We calculate the density, bulk modulus, Young's modulus and maximum zone-centre phonon frequency without LO shift of 6 crystals that contain lanthanum with PBEsol in VASP and collect the values in the table below.

| crystal | structure | density (g/cm³) | bulk modulus (GPa) | Young's modulus (GPa) | max. phonon at Γ, no LO shift (cm⁻¹) |
|---|---|---|---|---|---|
| LaPt2 | cubic Laves | 15.14 | 165.74 | 189.76 | 207.9 |
| LaTl | CsCl type | 9.47 | 54.42 | 44.05 | 76.1 |
| LaLuSe3 | Pnma | 6.92 | 60.22 | 71.84 | 206.3 |
| LaScO3 | P2/m | 5.59 | 125.46 | 133.64 | 596.4 |
| LaScAl2O6 | Fm-3m | 5.48 | 212.29 | 345.56 | 845.0 |
| LaBr3 | P6_3/m | 5.20 | 31.57 | 41.94 | 156.3 |

The density and the bulk modulus show no clear relation in this table. Of all entries, LaPt2 reaches the highest density (15.14 g/cm³), while LaBr3 stays at the lowest (5.20 g/cm³).